### Table of longitudinal speeds of sound for crystals that contain cadmium

For 16 crystals that contain cadmium, the longitudinal speeds of sound were calculated with PET-OMat-S, using UPET 0.3.1, and are collected in the table below. Unlike the other columns, the mean atomic mass comes from the formula alone and was not calculated.

<table>
<tr><th>crystal</th><th>structure</th><th>longitudinal speed of sound (km/s)</th><th>mean atomic mass (u)</th></tr>
<tr><td>Cd3Hg2Se3S2</td><td>R3m</td><td>3.32</td><td>103.94</td></tr>
<tr><td>MgCd2Se2S</td><td>Cmc2_1</td><td>3.94</td><td>73.19</td></tr>
<tr><td>ZnCd2Te2Se</td><td>I-4m2</td><td>3.33</td><td>104.06</td></tr>
<tr><td>ScCdSi</td><td>P-6m2</td><td>4.42</td><td>61.82</td></tr>
<tr><td>Mg3CdO4</td><td>Cm</td><td>6.34</td><td>31.17</td></tr>
<tr><td>Ga4CdAu</td><td>Pmn2_1</td><td>2.68</td><td>98.05</td></tr>
<tr><td>Zn3Cd2CuO6</td><td>P3m1</td><td>5.01</td><td>48.38</td></tr>
<tr><td>CdFeCoSb2P6O24</td><td>R3</td><td>5.83</td><td>29.73</td></tr>
<tr><td>MgCdSeS</td><td>P3m1</td><td>4.24</td><td>61.94</td></tr>
<tr><td>CdNiTe2</td><td>Cm</td><td>2.99</td><td>106.58</td></tr>
<tr><td>CdSe</td><td>zinc blende</td><td>3.51</td><td>95.69</td></tr>
<tr><td>CdSnP2</td><td>I-42d</td><td>4.51</td><td>73.27</td></tr>
<tr><td>Cd2TeS</td><td>R3m</td><td>3.35</td><td>96.12</td></tr>
<tr><td>CdHgTeSe</td><td>Pmm2</td><td>2.94</td><td>129.89</td></tr>
<tr><td>Cd8Te3Se4S</td><td>R3m</td><td>3.31</td><td>101.88</td></tr>
<tr><td>Mg2CdBi2</td><td>P-3m1</td><td>2.63</td><td>115.80</td></tr>
</table>

On the whole, the mean atomic mass and the longitudinal speed of sound move in opposite directions: where the mean atomic mass is higher, the longitudinal speed of sound is mostly lower. An exception can be seen in ZnCd2Te2Se and Ga4CdAu. With a mean atomic mass of 104.06 u against 98.05 u, ZnCd2Te2Se has the higher mean atomic mass, and still its longitudinal speed of sound is higher: 3.33 km/s against 2.68 km/s for Ga4CdAu. The highest longitudinal speed of sound belongs to Mg3CdO4, at 6.34 km/s. The lowest longitudinal speed of sound belongs to Mg2CdBi2, at 2.63 km/s.